**Crystals of four elements: mean nearest-neighbour distance and longitudinal speed of sound**

For 18 crystals of four elements we calculated the mean nearest-neighbour distance and longitudinal speed of sound with MACE-MPA-0 in MACE 0.3.16. The values are set out in the following table.

| crystal | structure | mean nearest-neighbour distance (Å) | longitudinal speed of sound (km/s) |
|---|---|---|---|
| YAlSi2O7 | C2 | 1.713 | 8.1 |
| Zn4Si3GeO12 | R3 | 1.851 | 8.1 |
| VMnAlB2 | C2/m | 2.029 | 8.7 |
| Al2CdSO3 | R-3m | 2.069 | 6.6 |
| SrCa3Zn2N4 | Amm2 | 2.087 | 5.9 |
| ZrTi5C2N2 | C2 | 2.117 | 7.9 |
| HfTi3C2N2 | Pmmm | 2.157 | 8.6 |
| SrSbNO2 | I4/mcm | 2.176 | 6.3 |
| Si7Ge7SnC | R3m | 2.283 | 5.1 |
| Fe2TeSeS2 | Pm | 2.304 | 5.2 |
| Al8CoNi4Ag | P2/m | 2.435 | 6.5 |
| La4Te3SO4 | Cm | 2.475 | 4.0 |
| Mn3Fe3GeSn | P-6m2 | 2.544 | 4.3 |
| ZrPtSiGe | Pmm2 | 2.608 | 4.6 |
| Ti2Co3PtIr2 | C2/m | 2.645 | 5.5 |
| MnCoPdPt | Pmmm | 2.689 | 4.8 |
| Al2Cd3HgPd2 | Pm | 2.690 | 3.1 |
| NiCuAg4Sn2 | Pmm2 | 2.802 | 3.4 |

At the top of the range for longitudinal speed of sound is VMnAlB2, with 8.7 km/s. At the bottom is Al2Cd3HgPd2, with 3.1 km/s. Crystals whose mean nearest-neighbour distance is larger mostly show a lower longitudinal speed of sound. This does not hold for every pair. HfTi3C2N2 has the larger mean nearest-neighbour distance (2.157 Å against 2.069 Å for Al2CdSO3), yet its longitudinal speed of sound is higher: 8.6 km/s against 6.6 km/s. For the 3 entries that contain tin, the mean longitudinal speed of sound is 4.3 km/s. The remaining entries have a mean of 6.3 km/s. A similar mean nearest-neighbour distance does not guarantee a similar longitudinal speed of sound. Al8CoNi4Ag (2.435 Å) and La4Te3SO4 (2.475 Å) have longitudinal speeds of sound of 6.5 km/s and 4.0 km/s respectively.